This table covers 18 point defects in crystals that contain arsenic. For each it gives change in volume per atom, distance to the site's neighbours and maximum gap near the Fermi level, as calculated with r2SCAN using the unnamed plane-wave code.

```
crystal      crystal structure                      defect  change in volume (%)  mean distance to neighbours (Å)  max. gap near the Fermi level (eV)
In4AsP3                  P-43m  Si-doped, cell of 32 atoms                   0.4                            2.564                                 0.7
Al8SbAs7                    C2  Hg-doped, cell of 32 atoms                   1.1                            2.653                                 1.5
Al4SbAs2P                P-42m  Si-doped, cell of 64 atoms                   0.4                            2.451                                 0.9
GaIn2As3                  Imm2  Si-doped, cell of 30 atoms                  -0.3                            2.497                                 0.3
AlInAsP                   Pmm2  Si-doped, cell of 32 atoms                   0.7                            2.499                                 1.4
AlGa5SbAs5                P3m1                       5% Ge                  -0.1                            2.428                                 0.3
Zn2Si2As3P                  C2  Te-doped, cell of 32 atoms                   2.6                            2.626                                 1.3
In6SbAs2P3                P31m                    16.7% Pb                   3.9                            2.811                                 0.2
BeSnAs2                  I-42d  Al-doped, cell of 32 atoms                  -1.5                            2.472                                 1.0
Ga4Sb2AsP                   Pm  Si-doped, cell of 32 atoms                   0.3                            2.403                                 0.4
Al2Ga4SbAs5                 Pm  Bi-doped, cell of 48 atoms                   0.4                            2.648                                 0.5
InAgAsCl                  P3m1                      25% Zn                  -4.4                            2.415                                 0.7
Ga2AsP                   P-4m2                      25% Hg                   5.0                            2.581                                 0.5
AlAs               zinc blende                    6.25% Bi                   2.1                            2.661                                 1.5
Ga4SbAsP2                 Amm2  Ge-doped, cell of 32 atoms                   0.0                            2.453                                 0.5
Al7GaAs8                 P-4m2  Si-doped, cell of 32 atoms                  -0.4                            2.404                                 1.7
OsAs2                     Pnnm  Sb-doped, cell of 24 atoms                   1.7                            2.586                                 0.7
Rb3As5O9                  P31m  Sn-doped, cell of 34 atoms                   4.3                            2.079                                 3.2
```

The maximum gap near the Fermi level and the change in volume per atom show no clear relation here. Of these crystals, Sn-doped Rb3As5O9 has the largest maximum gap near the Fermi level, at 3.2 eV. In6SbAs2P3 with 16.7% Pb has the smallest maximum gap near the Fermi level, at 0.2 eV.